Using SIESTA 5.4.2 at the PBE level, we have calculated the mean nearest-neighbour distance, Drude plasma energy, Poisson's ratio and Debye temperature of 6 crystals with the fcc structure. The results are collected in the table below.

```
crystal  mean nearest-neighbour distance (Å)  Drude plasma energy (eV)  Poisson's ratio  elastic Debye temperature (K)
Rh                                      2.71                     9.788             0.26                            491
Ir                                      2.74                    10.505             0.25                            416
Ti                                      2.91                     5.729             0.37                            338
Ag                                      2.95                     9.094             0.38                            213
Zr                                      3.21                     6.590             0.35                            254
Ca                                      3.84                     4.583             0.32                            224
```

In broad terms, the mean nearest-neighbour distance tends to be smaller where the Debye temperature is higher. One exception is Zr relative to Ag. The Debye temperature is 254 K for Zr and 213 K for Ag, but the mean nearest-neighbour distance of Zr, 3.21 Å, is larger than the 2.95 Å of Ag. The Debye temperature is highest for Rh, at 491 K, and lowest for Ag, at 213 K.